The table lists the calculated band gap, density of states near the Fermi level and surface energy of 6 films that contain antimony. All values were obtained with r2SCAN in VASP 6.6.1.

\begin{tabular}{lrrrrr}
\hline
crystal & crystal structure & film & band gap (eV) & DOS within 0.2 eV of the Fermi level (states/eV per atom) & surface energy (J/m²) \\
\hline
Mg2Cu2SnSb(100) & Pmn2\_1 & 6.5 Å & 0.000 & 0.48 & 0.98 \\
Ti5AlSb2(101) & I4/mcm & 4.6 Å & 0.000 & 1.34 & 1.57 \\
ThSbTe(100) & P4/nmm & 6.6 Å & 0.000 & 0.43 & 0.84 \\
KNi2Sb2P2(100) & Immm & 6.3 Å & 0.000 & 0.57 & 0.77 \\
MgCuSb(110) & half-Heusler & 4.4 Å & 0.000 & 0.13 & 0.79 \\
Sc2Sb(101) & P4/nmm & 14.7 Å & 0.000 & 1.14 & 1.54 \\
\hline
\end{tabular}

Where the surface energy is higher, the density of states near the Fermi level is mostly higher too. This trend is not followed by ThSbTe(100) and KNi2Sb2P2(100). For ThSbTe(100), the surface energy is 0.84 J/m² and the density of states near the Fermi level is 0.43 states/eV per atom, while for KNi2Sb2P2(100) they are 0.77 J/m² and 0.57 states/eV per atom. Thus the surface energy of ThSbTe(100) is higher, but its density of states near the Fermi level is lower. The highest surface energy in the table is found for Ti5AlSb2(101), at 1.57 J/m², and the lowest for KNi2Sb2P2(100), at 0.77 J/m².